## Results for crystals that contain copper: formation energy, density and mean nearest-neighbour distance

We calculate the formation energy, density and mean nearest-neighbour distance of 7 crystals that contain copper with PBE in GPAW 26.7.0, and the table below gives the results.

```
crystal           formation energy (eV/atom)  density (g/cm³)  mean nearest-neighbour distance (Å)
Sc3CuRu2 (P-3m1)                      -0.495             6.65                                 2.77
La2CuSi (P4/mmm)                      -0.335             6.13                                 3.19
CuAuHgI4 (P222)                       -0.298             6.12                                 2.71
Ni3Cu3Sn2 (Pm)                        -0.084             9.17                                 2.60
In3Cu4Sn (Pmm2)                        0.017             8.14                                 2.66
Cu3N (P6_322)                          0.457             7.51                                 2.00
Cu3CS (Pmmm)                           0.583             6.02                                 2.08
```

As a tendency, the table pairs a larger mean nearest-neighbour distance with a lower formation energy. The tendency does not hold for La2CuSi and Sc3CuRu2. Although La2CuSi has the larger mean nearest-neighbour distance of the two, 3.19 Å against 2.77 Å, its formation energy of -0.335 eV/atom is higher than the -0.495 eV/atom of Sc3CuRu2. The formation energy ranges from -0.495 eV/atom for Sc3CuRu2 to 0.583 eV/atom for Cu3CS.